**Data on volume per atom and density for crystals of space group Pmm2**

Calculations with PBEsol in the unnamed code gave the volume per atom and density shown here for 11 crystals of space group Pmm2. The mean atomic mass derives from the composition alone and was not part of the calculations.

| crystal | mean atomic mass (u) | volume per atom (Å³) | density (g/cm³) |
|---|---|---|---|
| BaTe | 132 | 36.02 | 6.107 |
| BaS | 85 | 27.17 | 5.176 |
| Lu3Si | 138 | 21.93 | 10.467 |
| SrRu3 | 98 | 16.68 | 9.727 |
| IrAs | 134 | 16.49 | 13.454 |
| TiAl3 | 32 | 15.89 | 3.365 |
| SrCo3 | 66 | 14.95 | 7.344 |
| HfRu3 | 120 | 14.86 | 13.453 |
| CoW3 | 153 | 14.36 | 17.649 |
| W3O | 142 | 14.10 | 16.713 |
| Zr6O11 | 43 | 11.64 | 6.068 |

A higher mean atomic mass mostly goes with a higher density in this set. An exception is BaTe: its mean atomic mass is higher than that of SrRu3 (132 u against 98 u), but its density is lower (6.107 g/cm³ against 9.727 g/cm³). Density is mean atomic mass over volume per atom. BaTe has the heavier atoms, but they take up more room (36.02 Å³ against 16.68 Å³ for SrRu3), so BaTe is less dense. Although BaTe and IrAs are close in mean atomic mass, at 132 u and 134 u, they differ clearly in density, at 6.107 g/cm³ and 13.454 g/cm³. The highest density in the table belongs to CoW3 (17.649 g/cm³), the lowest density to TiAl3 (3.365 g/cm³).